## Crystals of space group P6/mmm that contain copper and their calculated elastic constant C13, Drude plasma energy, elastic constant C11 and minimum optical phonon frequency

For 8 crystals of space group P6/mmm that contain copper, the elastic constant C13, Drude plasma energy, elastic constant C11 and minimum optical phonon frequency given below were calculated at the PBEsol level using VASP.

```
crystal  C13 (GPa)  Drude plasma energy (eV)  C11 (GPa)  min. optical phonon at Γ (cm⁻¹)
Cu2Mo       122.23                     5.435     339.51                             83.9
TaCu2       105.19                     4.831     343.98                            103.0
YCu5         92.85                     5.745     185.85                             52.2
LaCu5        91.16                     4.933     156.48                             30.5
TiCu2        82.31                     5.120     275.69                             84.6
CaCu5        77.78                     6.602     150.84                            104.2
SrCu5        76.25                     5.880     124.90                             84.1
LiCu2        25.29                     7.775     157.42                            -87.0
```

The Drude plasma energy ranges from 4.831 eV for TaCu2 to 7.775 eV for LiCu2. In general, the elastic constant C13 is lower where the Drude plasma energy is higher, although the trend is not strict. Cu2Mo and LaCu5 run against this tendency. The Drude plasma energy of Cu2Mo is higher (5.435 eV against 4.933 eV), yet its elastic constant C13 is higher (122.23 GPa against 91.16 GPa). Imaginary phonon frequencies appear in the table as negative values. When one occurs, the structure cannot be regarded as stable in this form.